# Crystals of space group Pnnm compared by shortest interatomic distance and band gap

Below are 9 crystals of space group Pnnm. For each, the table gives shortest interatomic distance and band gap, calculated with PBEsol in the unnamed plane-wave code.

```
crystal  shortest distance (Å)  band gap (eV)
InHO2                     1.22            2.0
InS                       2.52            0.8
Bi2SO2                    2.28            0.8
FeP2                      2.21            0.4
OsSb2                     2.62            0.3
FeAs2                     2.33            0.2
CoTe2                     2.54            0.0
RuSb2                     2.62            0.0
FeSb2                     2.53            0.0
```

In the series FeP2 2.21 Å, FeAs2 2.33 Å, FeSb2 2.53 Å, only one element is replaced, down the same group. The shortest interatomic distance grows step by step. As a rule, a larger shortest interatomic distance goes with a smaller band gap. Some crystals may not follow it. Not every crystal fits. OsSb2 has a larger shortest interatomic distance than FeSb2 (2.62 Å against 2.53 Å), but a larger band gap (0.3 eV against 0.0 eV). The 3 crystals that contain antimony have a mean shortest interatomic distance of 2.59 Å. The others average 2.18 Å.